### Calculated shear modulus, minimum optical phonon frequency, maximum zone-centre phonon frequency without LO shift and elastic constant C13 for crystals of four elements

The table lists shear modulus, minimum optical phonon frequency, maximum zone-centre phonon frequency without LO shift and elastic constant C13 for 10 crystals of four elements, calculated with PET-OMat-S in UPET.

| crystal | structure | shear modulus (GPa) | min. optical phonon at Γ (cm⁻¹) | max. phonon at Γ, no LO shift (cm⁻¹) | C13 (GPa) |
|---|---|---|---|---|---|
| GePbTeSe | P4/mmm | 23 | −134.5 | 96.0 | 10.22 |
| Li2YB2C | I4/mmm | 38 | 110.2 | 1373.2 | 12.04 |
| Al2Ga3Sb2P3 | R3m | 34 | 37.3 | 404.6 | 32.96 |
| AlGaIn6N8 | P3m1 | 64 | 80.0 | 644.9 | 76.63 |
| EuGaNi2Si | I4mm | 32 | 101.3 | 349.5 | 84.13 |
| NbWMoSi6 | I4mm | 147 | 117.6 | 415.5 | 95.04 |
| Ti2AlW2C3 | P3m1 | 137 | 42.6 | 694.3 | 122.21 |
| MnFeNi4Pd2 | P-4m2 | 76 | 112.8 | 255.4 | 129.29 |
| FeCoNi5Pt | P4/mmm | 92 | 116.3 | 262.7 | 142.79 |
| Al4Co2NiPt | P4/mmm | 68 | 67.2 | 355.9 | 158.39 |

No crystal here exceeds the elastic constant C13 of Al4Co2NiPt, which is 158.39 GPa, and none falls below that of GePbTeSe, which is 10.22 GPa. Crystals with a higher elastic constant C13 mostly have a higher shear modulus as well. Compare Al4Co2NiPt with NbWMoSi6. With 158.39 GPa, Al4Co2NiPt has a higher elastic constant C13 than NbWMoSi6 (95.04 GPa), and still its shear modulus of 68 GPa is lower than that of NbWMoSi6, which is 147 GPa. The same happens for EuGaNi2Si and Li2YB2C. Although EuGaNi2Si has the higher elastic constant C13 of the two (84.13 GPa for EuGaNi2Si, 12.04 GPa for Li2YB2C), its shear modulus is lower, with 32 GPa against 38 GPa for Li2YB2C.

Negative values in the phonon table should be read as imaginary frequencies. If one appears, the structure as set up here is not stable.